Listed here are 10 crystals that contain cadmium with their formation energy, density and band gap. All values were calculated with r2SCAN in GPAW.

```
crystal             formation energy (eV/atom)  density (g/cm³)  band gap (eV)
ScCdS2Cl (P2/m)                        -1.3805            3.672           1.60
In2CdSnP4 (I-42m)                      -0.2857            4.751           0.90
CdSnSe2 (P-4m2)                        -0.3913            4.868           0.53
Y2CdSe4 (spinel)                       -1.7979            5.000           1.08
Mg3CdTe2Se2 (Pmmm)                     -0.9885            5.158           0.64
In2CdTe4 (Ama2)                        -0.4940            5.591           0.73
CdAu2SnS4 (I-42m)                      -0.2913            6.442           0.00
Zn2CdHg3Te6 (Cm)                       -0.3816            6.779           0.49
LuY2Cd3 (P-3m1)                        -0.3964            7.535           0.00
Zn2CdPb (F-43m)                         0.2871            8.699           0.00
```

On the whole, the band gap runs against the density, with a higher density usually accompanied by a smaller band gap. Compared with CdSnSe2, In2CdTe4 has the higher density (5.591 g/cm³ against 4.868 g/cm³), but its band gap, 0.73 eV, is larger than the 0.53 eV of CdSnSe2. Of all entries, Zn2CdPb has the highest density (8.699 g/cm³) and ScCdS2Cl the lowest (3.672 g/cm³). Whether every crystal listed here can actually be made is not something these calculations reveal, and some are known only on paper.